### Calculated surface energy and mean nearest-neighbour distance for films with (110) faces

The table below lists surface energy and mean nearest-neighbour distance for 11 films with (110) faces, calculated with PBE in Quantum ESPRESSO.

| crystal | crystal structure | film | surface energy (J/m²) | mean nearest-neighbour distance (Å) |
|---|---|---|---|---|
| NbW6(110) | C2/m | 4.4 Å | 3.31 | 2.531 |
| ZrTiCu2(110) | P4/mmm | 4.4 Å | 1.67 | 2.555 |
| Zr2CN(110) | P4/mmm | 7.0 Å | 1.46 | 2.269 |
| ZrHfCN(110) | P4/mmm | 9.2 Å | 1.43 | 2.222 |
| MnNiAs(110) | half-Heusler | 6.0 Å | 1.29 | 2.402 |
| AgAu(110) | P4/mmm | 8.2 Å | 0.90 | 2.878 |
| Ag(110) | fcc | 8.8 Å | 0.87 | 2.870 |
| YSc2In2N5(110) | I4mm | 7.0 Å | 0.84 | 2.248 |
| Ta2O5(110) | Cmmm | 7.4 Å | 0.53 | 1.886 |
| Cd2CuAuPb2(110) | F222 | 4.8 Å | 0.50 | 2.718 |
| CdS(110) | zinc blende | 4.1 Å | 0.28 | 2.481 |

The largest mean nearest-neighbour distance in the table belongs to AgAu(110) at 2.878 Å, the smallest to Ta2O5(110) at 1.886 Å. Across these crystals, surface energy and mean nearest-neighbour distance vary without a clear connection.